## Computed effective hole mass and effective electron mass of crystals of three elements

The effective hole mass and effective electron mass given here for 13 crystals of three elements came from PBE calculations run in GPAW. Before these calculations, all structures were relaxed with PBEsol. The column of mean atomic mass was derived from the chemical formula alone and was not calculated.

| crystal | hole mass (mₑ) | mean atomic mass (u) | electron mass (mₑ) |
|---|---|---|---|
| Mg3HgSe4 (Pm) | 0.4 | 74 | 0.150 |
| Mg2PBr (P-6m2) | 0.6 | 40 | 0.311 |
| TiSiC2 (P-4m2) | 1.2 | 25 | 0.510 |
| GaInN2 (Cm) | 0.2 | 53 | 0.073 |
| MgHgS2 (P-4m2) | 0.4 | 72 | 0.150 |
| Cu8SO3 (P-42m) | 0.4 | 49 | 0.369 |
| Mg2Pt3O8 (R-3m) | 1.9 | 59 | 0.868 |
| Ge2SiN4 (Pm) | 1.5 | 33 | 0.335 |
| CaZn2P2 (P-3m1) | 0.2 | 47 | 0.330 |
| LiAlO2 (R-3m) | 1.8 | 16 | 0.518 |
| In4AsP3 (Amm2) | 0.1 | 78 | 0.032 |
| CaSb2O6 (P-31m) | 3.3 | 42 | 0.405 |
| Li4SiO4 (Cmcm) | 2.7 | 13 | 0.622 |

At the two ends of the range of effective electron mass stood Mg2Pt3O8 with 0.868 mₑ and In4AsP3 with 0.032 mₑ. Where the effective hole mass was larger, the effective electron mass was mostly larger too. Not every pair followed it. Mg3HgSe4 had a larger effective hole mass than CaZn2P2 (0.4 mₑ against 0.2 mₑ), but an effective electron mass of 0.150 mₑ, which was smaller than the 0.330 mₑ of CaZn2P2. The 5 crystals that contain oxygen averaged 0.556 mₑ in effective electron mass, while all other crystals averaged 0.236 mₑ.